Computed Fermi velocity and shear modulus for a set of crystals of two elements

Calculated values of Fermi velocity and shear modulus are reported here for 14 crystals of two elements. They were obtained with VASP 6.6.1 at the optB86b-vdW level.

```
crystal	structure	mean Fermi velocity (×10⁵ m/s)	shear modulus (GPa)
CuIr	P4/mmm	3.29	74.14
ThBi	CsCl type	3.75	30.48
CuPd	CsCl type	3.77	49.87
ZrGe	rock salt	4.62	48.80
NbGe	rock salt	4.66	53.12
HfGe	rock salt	4.73	51.05
LiGa	Fd-3m	5.36	27.66
NbIr	P4/mmm	6.14	114.01
CaPd	CsCl type	6.37	22.31
NiSi2	fluorite	6.87	46.95
TaC	zinc blende	6.94	79.90
YBi	rock salt	7.22	32.40
LiZn	Fd-3m	9.97	26.95
HfN	rock salt	10.83	164.21
```

Across the table, the Fermi velocity is highest for HfN (10.83 ×10⁵ m/s) and lowest for CuIr (3.29 ×10⁵ m/s). The data do not reveal any clear connection between the Fermi velocity and the shear modulus.